### Table of transverse speed of sound and estimated Vickers hardness for crystals that contain tin

Below are the transverse speed of sound and estimated Vickers hardness of 11 crystals that contain tin. None of these numbers are measured. They come from PET-OMat-S calculations done in UPET 0.3.1.

| crystal | structure | transverse speed of sound (km/s) | estimated Vickers hardness (GPa) |
|---|---|---|---|
| Si4GeSn2C5 | Cm | 4.6 | 15.3 |
| Ge3Sn3N8 | C2 | 3.3 | 10.0 |
| Si4GeSn | Imm2 | 3.5 | 6.8 |
| Sn3N4 | P31c | 2.9 | 7.2 |
| Si9Ge2Sn | Cm | 4.0 | 7.8 |
| Si2Ge2Sn | R3m | 3.1 | 6.1 |
| Si4Ge3Sn | P-43m | 3.4 | 6.9 |
| Si3Ge3SnC | R3m | 3.2 | 6.9 |
| Si2Ge3Sn | P3m1 | 3.0 | 5.9 |
| SiGe5Sn6 | Cm | 2.3 | 4.2 |
| SiSn | C2/m | 2.8 | 5.2 |

Looking at the transverse speed of sound, the range runs from 2.3 km/s for SiGe5Sn6 up to 4.6 km/s for Si4GeSn2C5. The transverse speed of sound and the estimated Vickers hardness broadly move together here. A higher transverse speed of sound usually means a higher estimated Vickers hardness, though not in every case. Si4GeSn goes against this. Its transverse speed of sound is higher than that of Sn3N4 (3.5 km/s against 2.9 km/s), yet its estimated Vickers hardness is lower (6.8 GPa against 7.2 GPa).